For 11 crystals that contain antimony, the table gives the volume per atom and density as calculated with CHGNet 0.3.0 in the chgnet package. Unlike the other columns, the mean atomic mass comes directly from the formula rather than from the calculations.

```
crystal     structure  volume per atom (Å³)  density (g/cm³)  mean atomic mass (u)
AlGa3Sb4         Pmm2                  29.8              5.0                 90.40
AlGa2Sb3         Imm2                  29.8              4.9                 88.62
Ga2SbAs          Pmm2                  26.6              5.2                 84.03
AuSb2        fluorite                  26.4              9.2                146.83
Ca4Sb2O        I4/mmm                  25.6              3.9                 59.98
Al3SbAs2         P3m1                  25.3              3.9                 58.76
NaMnSb         P4/nmm                  24.2              4.6                 66.56
HfSb        CsCl type                  22.4             11.1                150.12
In7Ni4Sb          R3m                  20.0              8.0                 96.69
NiSb        NiAs type                  17.6              8.5                 90.23
Li2Ni3SbO8       R-3m                  10.6              4.9                 31.41
```

Across the table, the volume per atom does not follow the density in any clear way. To convert from structure to density, we divide the mean atomic mass (u) by the volume per atom (Å³) and multiply by 1.6605, which gives g/cm³. For the 3 crystals that contain nickel, we find a mean volume per atom of 16.1 Å³. The remaining crystals average 26.3 Å³.